The table lists the minimum optical phonon frequency, Debye temperature and bulk modulus of 11 crystals of space group C2, calculated with PET-OMAD-S in UPET 0.3.1.

\begin{tabular}{lrrr}
\hline
crystal & min. optical phonon at Γ (cm⁻¹) & elastic Debye temperature (K) & bulk modulus (GPa) \\
\hline
Zn4SiPb3As8 & 31 & 221.6 & 55 \\
Cd6TeSe3S2 & 40 & 186.8 & 52 \\
Mg2Cd2P2BrCl & 47 & 190.0 & 26 \\
Li2In2Te3S & 49 & 173.4 & 28 \\
Pb3As2O8 & 51 & 229.1 & 35 \\
Mg6TeSe3S2 & 59 & 244.3 & 46 \\
TaSi5Ge6 & 60 & 284.4 & 76 \\
YSc6GaN8 & 83 & 763.5 & 193 \\
W3Mo5 & 104 & 365.9 & 273 \\
Ta2SiGe3 & 111 & 416.1 & 165 \\
TaNb3P4 & 124 & 469.2 & 183 \\
\hline
\end{tabular}

A higher minimum optical phonon frequency tends to come with a higher Debye temperature. The trend does not always hold. Li2In2Te3S has a higher minimum optical phonon frequency than Zn4SiPb3As8 (49 cm⁻¹ against 31 cm⁻¹), yet its Debye temperature is lower: 173.4 K compared with 221.6 K. The highest Debye temperature belongs to YSc6GaN8 with 763.5 K, the lowest Debye temperature to Li2In2Te3S with 173.4 K.